### Elastic constant C13, maximum zone-centre phonon frequency without LO shift, band gap and density of crystals of four elements

This entry collects 13 crystals of four elements. For each one I list the elastic constant C13, maximum zone-centre phonon frequency without LO shift, band gap and density, calculated in CP2K at the PBE level.

| crystal | C13 (GPa) | max. phonon at Γ, no LO shift (cm⁻¹) | band gap (eV) | density (g/cm³) |
|---|---|---|---|---|
| MgCdSn2O6 (R3) | 65.90 | 569.20 | 1.366 | 6.1 |
| ScGaAu2S4 (P-3m1) | 51.52 | 412.54 | 0.760 | 6.0 |
| GaInCu2O4 (P-3m1) | 93.41 | 687.91 | 0.172 | 6.0 |
| CdSnTeS (R3m) | 11.08 | 161.98 | 0.000 | 5.9 |
| GeSnSeS (P4/mmm) | 12.74 | 140.81 | 0.000 | 5.1 |
| BaCd2AsP (P4mm) | 23.83 | 268.93 | 0.412 | 5.0 |
| YTi2NbO8 (I-4) | 108.56 | 748.79 | 2.347 | 5.0 |
| AlBSbAs (R3m) | 30.17 | 585.93 | 0.795 | 4.6 |
| KSn2AsBr2 (P-6m2) | 18.13 | 155.15 | 0.000 | 4.4 |
| LiCuIBr (R3m) | 16.22 | 332.35 | 0.908 | 4.2 |
| Y2ScAlN4 (P-42m) | 118.32 | 593.67 | 0.854 | 4.1 |
| KLaTeS (R3m) | 16.94 | 199.71 | 1.587 | 4.1 |
| LiCuHBr (R3m) | 17.63 | 1684.69 | 2.090 | 3.6 |

Y2ScAlN4 has the highest elastic constant C13 in the table (118.32 GPa), and CdSnTeS has the lowest elastic constant C13 (11.08 GPa). Crystals with a higher maximum zone-centre phonon frequency without LO shift mostly have a higher elastic constant C13 as well, though not in every case. Compare LiCuHBr and MgCdSn2O6. The maximum zone-centre phonon frequency without LO shift of LiCuHBr is higher (1684.69 cm⁻¹ against 569.20 cm⁻¹), and still its elastic constant C13 is lower (17.63 GPa against 65.90 GPa). LiCuIBr and KSn2AsBr2 also go against the trend. LiCuIBr has the higher maximum zone-centre phonon frequency without LO shift of the two (332.35 cm⁻¹ against 155.15 cm⁻¹), but its elastic constant C13 is lower than that of KSn2AsBr2 (16.22 GPa against 18.13 GPa). Mean elastic constant C13: 89.29 GPa over the 3 crystals that contain oxygen, 31.66 GPa over all others. Measured band gaps are usually larger than what PBE gives. With PBE, volumes tend to come out a little above measured values, which pushes densities a little down.